This table covers density and mean nearest-neighbour distance for 15 crystals of space group P6_3mc. The numbers come from calculations. They were run in GPAW with PBE+D3(BJ). The atomic mass values are not results of the calculations. They follow from the composition in the formula.

```json
[
  {"crystal": "WAsBr", "mean atomic mass (u)": 112.9, "density (g/cm³)": 9.482, "mean nearest-neighbour distance (Å)": 2.5701},
  {"crystal": "NaGaTeSe", "mean atomic mass (u)": 74.8, "density (g/cm³)": 4.557, "mean nearest-neighbour distance (Å)": 2.7531},
  {"crystal": "GaInTe2", "mean atomic mass (u)": 109.9, "density (g/cm³)": 5.642, "mean nearest-neighbour distance (Å)": 2.6896},
  {"crystal": "WTeS", "mean atomic mass (u)": 114.5, "density (g/cm³)": 9.364, "mean nearest-neighbour distance (Å)": 2.5205},
  {"crystal": "ZrSeS", "mean atomic mass (u)": 67.4, "density (g/cm³)": 4.911, "mean nearest-neighbour distance (Å)": 2.6099},
  {"crystal": "MgHgSe2", "mean atomic mass (u)": 95.7, "density (g/cm³)": 5.748, "mean nearest-neighbour distance (Å)": 2.5968},
  {"crystal": "HfTeS", "mean atomic mass (u)": 112.7, "density (g/cm³)": 7.440, "mean nearest-neighbour distance (Å)": 2.6623},
  {"crystal": "SnTe2", "mean atomic mass (u)": 124.6, "density (g/cm³)": 6.845, "mean nearest-neighbour distance (Å)": 2.9935},
  {"crystal": "NbSbC2", "mean atomic mass (u)": 59.7, "density (g/cm³)": 5.676, "mean nearest-neighbour distance (Å)": 2.0933},
  {"crystal": "GaInTeSe", "mean atomic mass (u)": 97.8, "density (g/cm³)": 5.500, "mean nearest-neighbour distance (Å)": 2.6344},
  {"crystal": "ZnPbTe2", "mean atomic mass (u)": 131.9, "density (g/cm³)": 6.477, "mean nearest-neighbour distance (Å)": 2.7552},
  {"crystal": "NbSeO", "mean atomic mass (u)": 62.6, "density (g/cm³)": 6.300, "mean nearest-neighbour distance (Å)": 2.2597},
  {"crystal": "NbTeS", "mean atomic mass (u)": 84.2, "density (g/cm³)": 6.333, "mean nearest-neighbour distance (Å)": 2.5710},
  {"crystal": "MoSeS", "mean atomic mass (u)": 69.0, "density (g/cm³)": 6.228, "mean nearest-neighbour distance (Å)": 2.4436},
  {"crystal": "GaSe", "mean atomic mass (u)": 74.3, "density (g/cm³)": 5.020, "mean nearest-neighbour distance (Å)": 2.4666}
]
```

Among these crystals, SnTe2 has the largest mean nearest-neighbour distance. NbSbC2 has the smallest one. The mean nearest-neighbour distance and the mean atomic mass tend to rise together. A larger mean nearest-neighbour distance usually comes with a higher mean atomic mass. Some crystals may not follow.

NaGaTeSe and WTeS break this trend. NaGaTeSe has the larger mean nearest-neighbour distance of the two, 2.7531 Å against 2.5205 Å. Yet its mean atomic mass is lower: 74.8 u against 114.5 u. The mean nearest-neighbour distance of ZrSeS is 2.6099 Å. The mean nearest-neighbour distance of GaInTeSe is 2.6344 Å, nearly the same. The mean atomic mass is 67.4 u for ZrSeS and 97.8 u for GaInTeSe.